The density, maximum atomic spin moment and formation energy listed here for 8 crystals that contain gallium are calculated values. We obtained them with r2SCAN+rVV10 in the unnamed plane-wave code.

| crystal | density (g/cm³) | max. spin moment of an atom (μB) | formation energy (eV/atom) |
|---|---|---|---|
| GaNi9Ge2 (P-3m1) | 9.408 | 0.20 | −0.274 |
| Ga2Ni9Ge (P-3m1) | 9.354 | 0.30 | −0.281 |
| V3Ga3As8 (P-6) | 4.907 | 0.60 | 0.025 |
| Ga2Fe2Te5 (P-3m1) | 6.000 | 3.35 | −0.116 |
| CrGa2S4 (P-3m1) | 3.754 | 3.49 | −0.886 |
| Ga2Fe2S5 (P-3m1) | 4.023 | 3.56 | −0.698 |
| Ga2Fe2O5 (P-3m1) | 5.632 | 3.67 | −1.702 |
| MnGa2S4 (P-3m1) | 3.719 | 4.42 | −0.974 |

Across the table, a larger maximum atomic spin moment tends to go with a lower density. Ga2Fe2O5 and CrGa2S4 go against this tendency. Ga2Fe2O5 has the larger maximum atomic spin moment of the two (3.67 μB against 3.49 μB), yet its density (5.632 g/cm³) is higher than that of CrGa2S4 (3.754 g/cm³).